The table lists outward shift of the neighbours and maximum shift of a host atom for 13 point defects in crystals that contain sulfur, all calculated at the Stillinger-Weber level with LAMMPS.

```
crystal    crystal structure                                             defect  mean outward shift of neighbours (Å)  max. shift of a host atom (Å)
CdZnS2                  P3m1         Cd vacancy (site 3 of 4), cell of 47 atoms                                 −0.46                           0.54
Cd4Se3S                P-43m                       Cd vacancy, cell of 31 atoms                                 −0.33                           0.48
Cd4TeSeS2               Amm2                 S-on-Te antisite, cell of 32 atoms                                 −0.17                           0.18
Cd4SeS3                P-43m                 S-on-Se antisite, cell of 32 atoms                                 −0.06                           0.06
Cd2HgSeS2               P3m1                Cd-on-Hg antisite, cell of 24 atoms                                 −0.01                           0.01
CdHgS2                    Cm         Hg vacancy (site 2 of 3), cell of 35 atoms                                  0.00                           0.01
CdS                 wurtzite                        S vacancy, cell of 35 atoms                                  0.00                           0.00
Cd5HgS6                 P3m1          S vacancy (site 1 of 6), cell of 35 atoms                                  0.00                           0.00
WMo2S6                     –          W-on-Mo antisite, sheet, cell of 36 atoms                                  0.01                           0.01
Cd2SeS                 I-42d                 Se-on-S antisite, cell of 40 atoms                                  0.06                           0.06
Zn2SeS                   R3m   Se-on-S antisite (site 2 of 2), cell of 32 atoms                                  0.07                           0.11
Zn3Hg2S5                 R3m   Hg-on-S antisite (site 2 of 5), cell of 30 atoms                                  0.11                           0.12
Cd5Se2S3                 R3m  Cd-on-Se antisite (site 1 of 2), cell of 30 atoms                                  0.15                           0.19
```

No clear relation between maximum shift of a host atom and outward shift of the neighbours shows up in this table.